Below are net spin moments per atom for 9 crystals that contain oxygen, as obtained from calculations with PBEsol in SIESTA 5.4.2. Prior to these calculations, all structures had been relaxed with PBE. Mean atomic masses are derived from the formulas, not from the calculations.

| crystal | net moment per atom (μB) | mean atomic mass (u) |
|---|---|---|
| HfCdCu2O4 (P-3m1) | 0.00 | 60.2 |
| Fe2SnPbO6 (R3) | 0.00 | 53.4 |
| VFeO4 (I-4m2) | 0.00 | 28.5 |
| FeSbO4 (I-4m2) | 0.00 | 40.3 |
| Ti2O3 (P-31c) | 0.03 | 28.7 |
| ZrRuPb2O6 (P4/mmm) | 0.18 | 70.3 |
| HfV3O8 (Cmmm) | 0.25 | 38.3 |
| VO2 (P4_2/mnm) | 0.33 | 27.6 |
| NbFePb2O6 (P4/mmm) | 0.42 | 65.9 |

In this table, mean atomic mass and net spin moment per atom appear unrelated.

Whether each of these crystals can actually be made is not established by calculations of this kind, and some are known only on paper.